# Crystals of space group Pmm2, with band gaps

We calculated the band gaps of 10 crystals of space group Pmm2 with HSE06, using VASP 6.6.1. The table collects the results. All structures were first relaxed with PBE. The calculations here then started from them. Mean atomic mass comes straight from the formula, not from the calculations.

| crystal | band gap (eV) | mean atomic mass (u) |
|---|---|---|
| Ca2ZrTiO6 | 4.678 | 31.52 |
| LiNbSO | 0.000 | 36.98 |
| AlBSbP | 0.000 | 47.63 |
| GaBSbP | 0.000 | 58.32 |
| BaSn2PbO6 | 2.209 | 67.79 |
| InBSbP | 0.000 | 69.59 |
| ZnCdTeSe | 1.363 | 96.09 |
| Cd4Te2SeS | 0.000 | 101.98 |
| Sn8Te3Se3S2 | 0.252 | 102.09 |
| MgCdHg2Te3S | 0.730 | 119.09 |

If we group by whether the crystals contain oxygen, the 3 that do average 2.296 eV in band gap, and the others 0.335 eV. In this table the mean atomic mass and the band gap show no clear relation.